Listed are 7 point defects in crystals that contain silicon and their maximum atomic spin moment and gap between filled and empty levels. The calculations used r2SCAN and were carried out in VASP 6.6.1.

| crystal | crystal structure | defect | max. spin moment of an atom (μB) | gap between filled and empty levels (eV) |
|---|---|---|---|---|
| SiGe5N8 | I-4 | Ga-doped, cell of 28 atoms | 0.1 | 0.000 |
| SiGeSnN4 | P2_1/m | Ga-doped, cell of 28 atoms | 0.3 | 0.000 |
| Mg2SiGeN4 | I-4 | Mg vacancy (site 2 of 2), cell of 39 atoms | 0.3 | 0.000 |
| SiGe3O8 | C2/m | Ge vacancy (site 1 of 2), cell of 47 atoms | 0.6 | 0.274 |
| Mg2SiO4 | P-3m1 | Sb-doped, cell of 42 atoms | 0.2 | 0.697 |
| ZnSiO3 | Imm2 | 5.56% N | 0.5 | 1.290 |
| LiSi2N3 | Cmc2_1 | H interstitial, cell of 37 atoms | 0.1 | 1.491 |

Sorted by gap between filled and empty levels, the crystals show no orderly pattern in their maximum atomic spin moments.